The table lists the density of states near the Fermi level, mean nearest-neighbour distance and density of 10 crystals that contain molybdenum. All values were calculated with rev-vdW-DF2 in VASP.

\begin{tabular}{lrrr}
\hline
crystal & DOS within 0.2 eV of the Fermi level (states/eV per atom) & mean nearest-neighbour distance (Å) & density (g/cm³) \\
\hline
Mo3Sn (Pm-3n) & 0.57 & 2.6221 & 10.215 \\
ReMoTe2Se2 (P3m1) & 0.61 & 2.6006 & 8.542 \\
HfMoTeSe3 (P3m1) & 0.37 & 2.6462 & 7.540 \\
Ti2GaMo (P4/mmm) & 0.66 & 2.7176 & 6.949 \\
PdMoSe4 (P2/m) & 0.69 & 2.5348 & 6.875 \\
VMoTe2Se2 (P-6m2) & 0.33 & 2.6198 & 6.838 \\
VWMoS6 (Cm) & 0.38 & 2.3774 & 5.548 \\
MoSnS4 (P-3m1) & 0.24 & 2.5031 & 4.709 \\
MoSeO6 (Amm2) & 0.25 & 1.7816 & 4.332 \\
MoSnCl4 (P2/m) & 0.28 & 2.5154 & 4.182 \\
\hline
\end{tabular}

Crystals with a higher density mostly have a higher density of states near the Fermi level as well. This is a tendency, not a strict rule. Compare Mo3Sn with PdMoSe4. The density of Mo3Sn is higher, 10.215 g/cm³ against 6.875 g/cm³. But the density of states near the Fermi level of Mo3Sn is lower, 0.57 states/eV per atom against 0.69 states/eV per atom. The highest density of states near the Fermi level in the table is that of PdMoSe4. The lowest is that of MoSnS4. Ti2GaMo and VMoTe2Se2 have nearly the same density: 6.949 g/cm³ and 6.838 g/cm³. Their density of states near the Fermi level differs clearly: 0.66 states/eV per atom against 0.33 states/eV per atom.